For 7 crystals that contain oxygen, the effective hole masses were calculated with revTPSS using VASP 6.6.1, and the results are collected in the table below. Each crystal structure was first relaxed with r2SCAN+rVV10, and the calculations were then performed on the relaxed structures. Note the mean atomic mass column: it comes straight from the formula rather than from the calculations.

```
crystal         mean atomic mass (u)  hole mass (mₑ)
AgCNO (Cm)                        37             1.6
SnO (Cmce)                        67             0.7
MgH2O2 (P-3m1)                    12             1.2
PbO (P4/nmm)                     112             1.9
MnH2O2 (P-3m1)                    18             1.2
CdH2O2 (P-3m1)                    29             1.1
CaH2O2 (P-3m1)                    15             1.2
```

Knowing the effective hole mass of a crystal in this table tells us little about its mean atomic mass. The effective hole mass ranges from 0.7 mₑ for SnO to 1.9 mₑ for PbO.